For 8 films that contain yttrium, the work function and density of states near the Fermi level were calculated with PBEsol using Quantum ESPRESSO, and the results are collected below.

<table>
<tr><th>crystal</th><th>crystal structure</th><th>film</th><th>work function (eV)</th><th>DOS within 0.2 eV of the Fermi level (states/eV per atom)</th></tr>
<tr><td>YMgRu(010)</td><td>Cmcm</td><td>9.1 Å</td><td>3.4</td><td>1.05</td></tr>
<tr><td>YNiSi3(100)</td><td>Cmmm</td><td>3.9 Å</td><td>4.4</td><td>0.59</td></tr>
<tr><td>Y3CuAu(100)</td><td>–</td><td>8 Å, Cu at the surface</td><td>3.3</td><td>1.28</td></tr>
<tr><td>YNiC2(010)</td><td>Amm2</td><td>9.0 Å</td><td>4.4</td><td>0.41</td></tr>
<tr><td>YSc2(11-20)</td><td>R-3m</td><td>8.4 Å</td><td>3.1</td><td>2.07</td></tr>
<tr><td>YAl3Ni(010)</td><td>Pnma</td><td>8.0 Å</td><td>4.1</td><td>0.59</td></tr>
<tr><td>Y2AlNi2(100)</td><td>Immm</td><td>8.3 Å</td><td>3.6</td><td>0.88</td></tr>
<tr><td>NaYBi(100)</td><td>I4/mmm</td><td>9.6 Å</td><td>3.3</td><td>0.82</td></tr>
</table>

- Splitting the table helps here: 4 crystals contain nickel, with a mean work function of 4.1 eV, against 3.3 eV for the others.
- In general, where the work function is larger, the density of states near the Fermi level is lower, with some exceptions.
- YMgRu(010) and NaYBi(100) go against this: YMgRu(010) has a work function of 3.4 eV and NaYBi(100) one of 3.3 eV, but the density of states near the Fermi level is 1.05 states/eV per atom for YMgRu(010) and 0.82 states/eV per atom for NaYBi(100), so that of YMgRu(010) is higher.